# Results for crystals of four elements: band gap on the k-point mesh and net spin moment per atom outside the frozen 4f shells

We calculated the band gap on the k-point mesh and net spin moment per atom outside the frozen 4f shells of 7 crystals of four elements with r2SCAN in VASP 6.6.1. The table reports the results. Before these calculations, the structures were relaxed with PBE+U. A gap below 0.1 eV counts as zero. Unlike the other columns, the mean atomic mass requires no calculation beyond the formula.

| crystal | gap on the k-point mesh (eV) | net moment per atom, without frozen 4f (μB) | mean atomic mass (u) |
|---|---|---|---|
| SmV2BiO6 (P1) | 0.5 | 0.00 | 55.7 |
| SmDyV2O6 (Pmc2_1) | 0.7 | 0.00 | 51.1 |
| BaTmCo4O7 (Cc) | 0.0 | 0.07 | 50.3 |
| ErCrTeO6 (P-31c) | 2.4 | 0.33 | 49.2 |
| Sm3Cr5GeO14 (P3) | 1.1 | 0.65 | 43.8 |
| CaTbMn2O6 (Pmn2_1) | 0.0 | 0.70 | 40.5 |
| SmFeB3O7 (Cmme) | 1.0 | 0.00 | 29.2 |

The mean atomic mass does not follow the band gap on the k-point mesh in any evident way. These calculations say nothing about whether every crystal listed can be made. A few exist only on paper.